We calculated the formation energy and mean nearest-neighbour distance of 10 crystals that contain tungsten with r2SCAN in VASP 6.6.1. The table reports the results.

\begin{tabular}{lrrr}
\hline
crystal & structure & formation energy (eV/atom) & mean nearest-neighbour distance (Å) \\
\hline
SrW2O6 & P-31m & -2.42 & 2.0382 \\
WMoSe6 & P4/mmm & 0.17 & 2.4536 \\
HfTi5W2C8 & C2/m & -0.80 & 2.1706 \\
Nb4W3Mo & Pm & -0.06 & 2.7631 \\
CoWP & Pnma & -0.37 & 2.2313 \\
WSb2 & Pa-3 & 0.84 & 2.7551 \\
W4Si7Ge & Amm2 & -0.24 & 2.5930 \\
HfWO4 & Cmmm & -2.75 & 2.0313 \\
V2WC3 & P-62c & -0.18 & 2.1367 \\
Ta3WN4 & Imm2 & -1.06 & 2.2115 \\
\hline
\end{tabular}

At 2.7631 Å, the mean nearest-neighbour distance of Nb4W3Mo is the largest in the table. At the other end stands HfWO4, with 2.0313 Å. Where the mean nearest-neighbour distance is larger, the formation energy is usually higher too. The tendency does not hold for CoWP and V2WC3. Although the mean nearest-neighbour distance is larger for CoWP, at 2.2313 Å compared with 2.1367 Å, its formation energy of −0.37 eV/atom is lower than the −0.18 eV/atom of V2WC3.